The table lists band gap, electron affinity and ionisation energy for 6 films that contain aluminium, calculated with vdW-DF-cx in VASP. Before this step, each structure was relaxed with PBE.

| crystal | crystal structure | film | band gap (eV) | electron affinity (eV) | ionisation energy (eV) |
|---|---|---|---|---|---|
| AlPO4(001) | P2_1 | 13.5 Å | 4.49 | 3.4 | 7.9 |
| Al5As2P3(100) | Imm2 | 7.9 Å | 1.34 | 4.4 | 5.7 |
| AlGaTlP3(010) | Imm2 | 4.0 Å | 1.34 | 4.0 | 5.4 |
| AlIn2P3(11-20) | P3m1 | 8.2 Å | 1.44 | 4.1 | 5.5 |
| AlGa2Sb2As(11-20) | P3m1 | 4.3 Å | 1.29 | 3.9 | 5.2 |
| AlGa2As3(010) | Imm2 | 18.3 Å | 0.91 | 4.2 | 5.2 |

- Crystals with a larger band gap mostly have a higher ionisation energy as well.
- An exception: AlIn2P3(11-20) has a larger band gap than Al5As2P3(100) (1.44 eV, 1.34 eV), while its ionisation energy of 5.5 eV is lower than the 5.7 eV of Al5As2P3(100).
- AlPO4(001) has the largest band gap, 4.49 eV. AlGa2As3(010) has the smallest, 0.91 eV.
- The 3 crystals that contain gallium have a mean band gap of 1.18 eV. The others average 2.42 eV.